Computed band gaps for crystals of 5 elements

For 11 crystals of 5 elements, the band gaps given below were calculated at the PBEsol+U level using VASP. Prior to these calculations, all structures were relaxed using PBE. Mean atomic mass is included as a quantity fixed by the formula, independent of the calculations.

| crystal | mean atomic mass (u) | band gap (eV) |
|---|---|---|
| BaSrHfNbO6 (Pmmm) | 59.23 | 0.00 |
| BaSrHfSnO6 (Pmmm) | 61.81 | 3.07 |
| ZrHf2Ti4SnO16 (C2) | 42.27 | 2.99 |
| Ba4Zr2TiNbO12 (I4/mmm) | 53.23 | 0.00 |
| Zn3WPb3Sb2O14 (P321) | 63.87 | 2.38 |
| Hg3WPb3Sb2O14 (P321) | 81.51 | 1.70 |
| ZrHfTiVO8 (Cmm2) | 41.38 | 1.63 |
| Ba4Nb2AlFeO12 (Amm2) | 50.50 | 0.87 |
| Ba2Sr2RuMoO8 (Amm2) | 55.35 | 0.15 |
| BaSrHfTiO6 (Pmmm) | 54.73 | 2.68 |
| BaSrZrHfO6 (Pmmm) | 59.07 | 3.31 |

The band gap and the mean atomic mass of these crystals do not appear to be related in any systematic way. Of the crystals listed, 3 contain niobium. Their mean band gap is 0.29 eV, while that of the others is 2.24 eV.